The table below lists formation energies for 10 crystals of three elements, calculated with PBE in CP2K 2026.2. Mean atomic mass is taken from the formula and is not an output of the calculations.

```json
[
  {"crystal": "HfGeO4 (I4_1/a)", "formation energy (eV/atom)": -2.570, "mean atomic mass (u)": 52.5},
  {"crystal": "BaMoO3 (cubic perovskite)", "formation energy (eV/atom)": -2.376, "mean atomic mass (u)": 56.3},
  {"crystal": "ScAgSe2 (R3m)", "formation energy (eV/atom)": -1.109, "mean atomic mass (u)": 77.7},
  {"crystal": "In2CuO4 (spinel)", "formation energy (eV/atom)": -1.073, "mean atomic mass (u)": 51.0},
  {"crystal": "ZrTiGe2 (Pmma)", "formation energy (eV/atom)": -0.511, "mean atomic mass (u)": 71.1},
  {"crystal": "CrWP4 (Cm)", "formation energy (eV/atom)": -0.392, "mean atomic mass (u)": 60.0},
  {"crystal": "Co4SiGe3 (Cm)", "formation energy (eV/atom)": -0.200, "mean atomic mass (u)": 60.2},
  {"crystal": "AlCoCu2 (P2/m)", "formation energy (eV/atom)": -0.139, "mean atomic mass (u)": 53.3},
  {"crystal": "Ga5Bi2Sb3 (R3m)", "formation energy (eV/atom)": -0.092, "mean atomic mass (u)": 113.2},
  {"crystal": "GaB5As6 (Cm)", "formation energy (eV/atom)": 0.076, "mean atomic mass (u)": 47.8}
]
```

GaB5As6 has the highest formation energy, 0.076 eV/atom, and HfGeO4 the lowest, -2.570 eV/atom. Across these crystals, mean atomic mass and formation energy vary without a clear connection. The 3 entries that contain oxygen have an average formation energy of -2.006 eV/atom, compared with -0.338 eV/atom for all other entries. For HfGeO4 and AlCoCu2, mean atomic mass is nearly equal at 52.5 u and 53.3 u, while formation energy differs clearly, -2.570 eV/atom against -0.139 eV/atom.